# Change in volume per atom and gap between filled and empty levels across a set of point defects in crystals that contain zinc

Below are the change in volume per atom and gap between filled and empty levels of 9 point defects in crystals that contain zinc. All values come from calculations with r2SCAN0 in the unnamed code.

| crystal | crystal structure | defect | change in volume (%) | gap between filled and empty levels (eV) |
|---|---|---|---|---|
| InGaZnO4 | R3m | Cr-doped, cell of 28 atoms | -2.31 | 4.439 |
| Cu2ZnSnS4 | I-4 | Ru-doped, cell of 40 atoms | -0.11 | 1.836 |
| ZnCdSi2As4 | I-4 | Hg-doped, cell of 64 atoms | 0.63 | 2.636 |
| ZnCu2SiTe4 | I-42m | Hg-doped, cell of 32 atoms | 1.22 | 1.804 |
| ZnGa2O4 | spinel | Cd-doped, cell of 56 atoms | 1.31 | 5.560 |
| ZnTe | P6_422 | Cd-doped, cell of 24 atoms | 1.61 | 2.291 |
| ZnGeAs2 | I-42d | Pb-doped, cell of 40 atoms | 1.66 | 1.808 |
| ZnS | P6_3mc | Hg-doped, cell of 32 atoms | 1.70 | 4.048 |
| ZnSnO3 | R-3 | Ge-doped, cell of 40 atoms | 2.17 | 2.795 |

The gap between filled and empty levels ranges from 1.804 eV for Hg-doped ZnCu2SiTe4 to 5.560 eV for Cd-doped ZnGa2O4. For these crystals, knowing the gap between filled and empty levels says little about the change in volume per atom. The 3 crystals that contain oxygen have a mean gap between filled and empty levels of 4.265 eV, the others one of 2.404 eV.